## Maximum atomic spin moments of crystals that contain cobalt: calculated values

Using SIESTA at the WC level, the maximum atomic spin moments were worked out for 9 crystals that contain cobalt, as the table shows. The structures used here had first been relaxed with PBEsol. The column of mean atomic masses derived from the formulas, not from the calculations.

```
crystal       structure  max. spin moment of an atom (μB)  mean atomic mass (u)
CoPd4PtSi3           Pm                               0.9                    85
CoRh          NiAs type                               1.8                    81
Ba2CoHgO4        P4/mmm                               1.6                    75
NbCoAg             Imma                               0.8                    87
Co8Si3Ge             Pm                               0.3                    52
Co2Cu            P4/mmm                               1.7                    60
CoCu               P2/m                               1.6                    61
Ba4CoCuHg2O8     I4/mmm                               1.5                    75
TaCo3Cu2             Cm                               1.2                    81
```

Knowing the maximum atomic spin moment of a crystal here said little about its mean atomic mass. The maximum atomic spin moment ranged from 0.3 μB for Co8Si3Ge to 1.8 μB for CoRh.